Densities of states near the Fermi level of crystals that contain silicon

For 9 crystals that contain silicon, the table gives the densities of states near the Fermi level as calculated with LDA using GPAW 26.7.0. All structures come from an earlier relaxation with r2SCAN+rVV10. The mean atomic mass is not a calculated result but follows from the formula.

| crystal | structure | DOS within 0.2 eV of the Fermi level (states/eV per atom) | mean atomic mass (u) |
|---|---|---|---|
| SiPb3C2 | P3m1 | 0.282 | 112.3 |
| SiSn3C2 | P3m1 | 0.295 | 68.0 |
| TaSiC2 | Pmm2 | 0.350 | 58.3 |
| TaSi3Ge2C2 | P3m1 | 0.365 | 54.3 |
| SiGe2C | P3m1 | 0.333 | 46.3 |
| TaSi2C3 | P3m1 | 0.471 | 45.5 |
| SiGe3C2 | P3m1 | 0.294 | 45.0 |
| Si2SnC3 | P3m1 | 0.245 | 35.2 |
| ZnSiN2 | P-6m2 | 0.405 | 30.4 |

The highest density of states near the Fermi level is found for TaSi2C3 and the lowest for Si2SnC3, with 0.471 states/eV per atom and 0.245 states/eV per atom. The density of states near the Fermi level does not follow the mean atomic mass in any clear way here. The mean atomic mass hardly separates TaSi2C3 from SiGe3C2 (45.5 u against 45.0 u), while the density of states near the Fermi level does (0.471 states/eV per atom against 0.294 states/eV per atom). For the 3 crystals that contain tantalum, the mean density of states near the Fermi level comes to 0.395 states/eV per atom. For the others it comes to 0.309 states/eV per atom. Going down the group in SiGe3C2 0.294 states/eV per atom, SiSn3C2 0.295 states/eV per atom, SiPb3C2 0.282 states/eV per atom, the density of states near the Fermi level does not change in one direction.